The table below gives the density and mean nearest-neighbour distance of 15 crystals of space group Imm2, as calculated with PBEsol in VASP 6.6.1.

\begin{tabular}{lrr}
\hline
crystal & density (g/cm³) & mean nearest-neighbour distance (Å) \\
\hline
Ba2Si3 & 4.03 & 2.7439 \\
Sc8Te3Se5 & 5.48 & 2.7144 \\
PtIr3 & 22.27 & 2.7099 \\
Ti3Al8Mo & 4.10 & 2.6864 \\
Ir3Ru & 20.21 & 2.6773 \\
SrEuSi3Ge & 5.10 & 2.6013 \\
Cu3Pt & 12.86 & 2.5517 \\
TaNb5As2P4 & 7.92 & 2.5301 \\
TaNb3P4 & 7.79 & 2.5213 \\
Nb2SiS & 6.47 & 2.5120 \\
Ge5Sn & 5.42 & 2.4832 \\
Ta2Nb2VN5 & 10.92 & 2.1228 \\
MgZnCdO3 & 5.25 & 2.0152 \\
Zr2HfTiO8 & 6.17 & 2.0120 \\
LiAuB2C2 & 7.29 & 1.8296 \\
\hline
\end{tabular}

Within this table, the density gives no clear indication of the mean nearest-neighbour distance. The largest mean nearest-neighbour distance in the table is found for Ba2Si3 (2.7439 Å), and the smallest for LiAuB2C2 (1.8296 Å).